Table of lattice parameter a and transverse speed of sound for crystals with the Heusler structure

The lattice parameter a and transverse speed of sound of 10 crystals with the Heusler structure were obtained from r2SCAN calculations run in VASP 6.6.1, and the results are tabulated here.

| crystal | a (Å) | transverse speed of sound (km/s) |
|---|---|---|
| LaTlHg2 | 7.5364 | 1.0 |
| LaAlHg2 | 7.3123 | 0.5 |
| ZrAlCu2 | 6.2036 | 2.8 |
| ScTaFe2 | 6.1067 | 3.2 |
| TiCo2Sn | 6.0580 | 3.3 |
| MnCo2Sb | 5.9738 | 3.1 |
| V2FeW | 5.9313 | 3.3 |
| NbAlFe2 | 5.8730 | 4.4 |
| TaAlFe2 | 5.8664 | 3.9 |
| VAlFe2 | 5.6577 | 4.8 |

Crystals with a larger lattice parameter a mostly had a lower transverse speed of sound. One counterexample was LaTlHg2, whose lattice parameter a of 7.5364 Å was larger than that of LaAlHg2, at 7.3123 Å. Its transverse speed of sound, 1.0 km/s, was nevertheless higher than the 0.5 km/s found for LaAlHg2. The transverse speed of sound decreased at every step down the group in the series VAlFe2 4.8 km/s, NbAlFe2 4.4 km/s, TaAlFe2 3.9 km/s. Of the crystals in the table, 5 contain iron. Their transverse speed of sound averaged 3.9 km/s, whereas the others averaged 2.1 km/s. The highest transverse speed of sound in the table, 4.8 km/s, was found for VAlFe2. The lowest, 0.5 km/s, was found for LaAlHg2.